**Maximum zone-centre phonon frequency without LO shift, band gap and minimum optical phonon frequency of crystals that contain tellurium**

What follows are calculated maximum zone-centre phonon frequency without LO shift, band gap and minimum optical phonon frequency for 11 crystals that contain tellurium. I did the calculations in SIESTA at the PW91 level.

```
crystal           max. phonon at Γ, no LO shift (cm⁻¹)  band gap (eV)  min. optical phonon at Γ (cm⁻¹)
Mg2TeS (P-4m2)                                     298          1.877                               78
Mg3TeSeS (P3m1)                                    345          1.485                               68
Zn2TeS (P-4m2)                                     266          1.088                               64
LiBiTe2 (R-3m)                                     211          1.085                               55
ZnTe (wurtzite)                                    188          1.370                               45
Zn2TeSe (P3m1)                                     211          0.680                               43
MgCdTeS (P3m1)                                     335          0.662                               40
HgTe (P3_121)                                      159          0.376                               33
Cd4PTe2Br (Pmm2)                                   319          0.265                               23
CdHgTeS (P3m1)                                     249          0.000                               22
Cd2Hg2Te3S (Pm)                                    248          0.000                               20
```

The 3 crystals that contain mercury have a mean band gap of 0.125 eV. For the others it is 1.064 eV. I see a general trend: a larger band gap usually comes with a higher minimum optical phonon frequency. An exception I noticed is ZnTe: its band gap of 1.370 eV is above the 1.088 eV of Zn2TeS, but its minimum optical phonon frequency, 45 cm⁻¹, is lower than the 64 cm⁻¹ I get for Zn2TeS.